For 14 crystals of three elements, mean nearest-neighbour distance, Fermi velocity, density and density of states near the Fermi level were computed using PW91 in SIESTA 5.4.2, and the results are collected below.

| crystal | mean nearest-neighbour distance (Å) | mean Fermi velocity (×10⁵ m/s) | density (g/cm³) | DOS within 0.2 eV of the Fermi level (states/eV per atom) |
|---|---|---|---|---|
| TiAl2Rh (P4/mmm) | 2.773 | 3.627 | 5.6 | 0.755 |
| CuPd2Sb (P-6m2) | 2.670 | 6.560 | 8.8 | 0.462 |
| Mn2PI (P-6m2) | 2.649 | 2.939 | 5.3 | 0.588 |
| Ni2AuSn (P-6m2) | 2.543 | 4.321 | 10.6 | 0.573 |
| Al2NiRh (C2/m) | 2.530 | 4.193 | 6.6 | 0.601 |
| Al2CoRh (C2/m) | 2.525 | 3.645 | 6.6 | 0.723 |
| ZrAlC2 (R-3m) | 2.253 | 4.375 | 5.1 | 0.579 |
| ZrNbN2 (R-3m) | 2.253 | 8.127 | 7.7 | 0.371 |
| HfAlC2 (R-3m) | 2.241 | 4.585 | 8.3 | 0.527 |
| HfNbN2 (R-3m) | 2.238 | 8.214 | 10.9 | 0.341 |
| ZrMoN2 (R-3m) | 2.235 | 4.633 | 8.0 | 0.555 |
| Ti2CN (P4/mmm) | 2.148 | 5.936 | 5.1 | 0.320 |
| WBrO2 (P4/mmm) | 2.088 | 5.723 | 6.4 | 0.475 |
| ZnSiN2 (P-6m2) | 1.832 | 4.849 | 4.2 | 0.280 |

Sorting by Fermi velocity puts the crystals roughly, but not strictly, in order of falling density of states near the Fermi level. Compare CuPd2Sb with ZnSiN2. The Fermi velocity of CuPd2Sb is 6.560 ×10⁵ m/s, that of ZnSiN2 4.849 ×10⁵ m/s, and yet the density of states near the Fermi level of CuPd2Sb (0.462 states/eV per atom) is higher than that of ZnSiN2 (0.280 states/eV per atom). Likewise for Al2CoRh against Mn2PI: the Fermi velocity of Al2CoRh is higher, 3.645 ×10⁵ m/s against 2.939 ×10⁵ m/s, yet its density of states near the Fermi level is higher, 0.723 states/eV per atom against 0.588 states/eV per atom.